## Calculated distance to the site's neighbours and change in volume per atom for point defects in crystals that contain cadmium

I ran PBE calculations in VASP for 13 point defects in crystals that contain cadmium, and the table collects the resulting distance to the site's neighbours and change in volume per atom.

```json
[
  {"crystal": "ZnCdSe2", "crystal structure": "P3m1", "defect": "25% As", "mean distance to neighbours (Å)": 2.53, "change in volume (%)": -0.4},
  {"crystal": "MgCdSn2O6", "crystal structure": "R3", "defect": "Sb-doped, cell of 40 atoms", "mean distance to neighbours (Å)": 2.07, "change in volume (%)": 0.9},
  {"crystal": "CdHgS2", "crystal structure": "P3m1", "defect": "Se-doped, cell of 36 atoms", "mean distance to neighbours (Å)": 2.68, "change in volume (%)": 0.7},
  {"crystal": "ZnCdW2O8", "crystal structure": "P2", "defect": "6.25% N", "mean distance to neighbours (Å)": 2.20, "change in volume (%)": 1.3},
  {"crystal": "CdTe", "crystal structure": "P3_121", "defect": "Sb-doped, cell of 24 atoms", "mean distance to neighbours (Å)": 2.80, "change in volume (%)": -0.2},
  {"crystal": "ZnCdTeSe", "crystal structure": "R3m", "defect": "As-doped, cell of 28 atoms", "mean distance to neighbours (Å)": 2.56, "change in volume (%)": -0.1},
  {"crystal": "CdPbTeSe", "crystal structure": "R3m", "defect": "25% Au, −0.5% biaxial strain in the (0001) plane", "mean distance to neighbours (Å)": 2.93, "change in volume (%)": -1.5},
  {"crystal": "CaCdF4", "crystal structure": "R-3m", "defect": "Al-doped, cell of 24 atoms", "mean distance to neighbours (Å)": 2.22, "change in volume (%)": 2.7},
  {"crystal": "HgCdSe2", "crystal structure": "P-4m2", "defect": "Cu-doped, +0.5% biaxial strain in the (001) plane, cell of 32 atoms", "mean distance to neighbours (Å)": 2.45, "change in volume (%)": -2.0},
  {"crystal": "Cd3Te2Se", "crystal structure": "Imm2", "defect": "As-doped, cell of 30 atoms", "mean distance to neighbours (Å)": 2.62, "change in volume (%)": -0.3},
  {"crystal": "CdGeN2", "crystal structure": "P3m1", "defect": "25% Al, +1% biaxial strain in the (0001) plane", "mean distance to neighbours (Å)": 1.82, "change in volume (%)": -0.5},
  {"crystal": "CdCO3", "crystal structure": "R-3c", "defect": "16.7% Ga", "mean distance to neighbours (Å)": 2.09, "change in volume (%)": -1.8},
  {"crystal": "Cd3Hg2Te5", "crystal structure": "R3m", "defect": "11.1% Ga", "mean distance to neighbours (Å)": 2.77, "change in volume (%)": -0.2}
]
```

- The largest distance to the site's neighbours in the table belongs to CdPbTeSe with 25% Au, at 2.93 Å, and the smallest to CdGeN2 with 25% Al, at 1.82 Å.
- Here the distance to the site's neighbours and the change in volume per atom appear to go their own ways.
- Sb-doped MgCdSn2O6 and CdCO3 with 16.7% Ga have almost the same distance to the site's neighbours, 2.07 Å and 2.09 Å, but clearly different changes in volume per atom: 0.9 % and -1.8 %.